## Point defects in crystals that contain mercury compared by density of states near the Fermi level and defect formation energy

The table below lists 10 point defects in crystals that contain mercury with their density of states near the Fermi level and defect formation energy, all calculated with PBE in Quantum ESPRESSO.

| crystal | crystal structure | defect | DOS within 0.4 eV of the Fermi level (states/eV per atom) | defect formation energy (eV) |
|---|---|---|---|---|
| Ti3Hg | Pm-3n | Ti vacancy, cell of 31 atoms | 1.249 | 2.39 |
| Zr4CuHg | P4/mmm | Cu-on-Hg antisite, cell of 24 atoms | 0.852 | 0.42 |
| BaHg | CsCl type | Hg vacancy, cell of 31 atoms | 0.837 | 1.25 |
| MnHg | CsCl type | Hg vacancy, cell of 31 atoms | 0.627 | 0.92 |
| MgHg2 | I4/mmm | H interstitial, cell of 28 atoms | 0.324 | 0.79 |
| LiHg3 | P6_3/mmc | Li-on-Hg antisite, cell of 24 atoms | 0.308 | -0.76 |
| Cr2HgS4 | spinel | Cr vacancy, cell of 27 atoms | 0.305 | 3.77 |
| Hg4Pt | Im-3m | Hg vacancy, cell of 24 atoms | 0.259 | 0.85 |
| Hg | P6/mmm | O interstitial, cell of 28 atoms | 0.191 | 0.45 |
| Hg2PBr | R3m | Br vacancy, cell of 27 atoms | 0.175 | 2.09 |

In this table there is no clear relation between the density of states near the Fermi level and the defect formation energy. The highest density of states near the Fermi level in the table belongs to the Ti vacancy in Ti3Hg (1.249 states/eV per atom), and the lowest to the Br vacancy in Hg2PBr (0.175 states/eV per atom). All defects here are neutral. Their energies assume atoms are exchanged with the pure elements.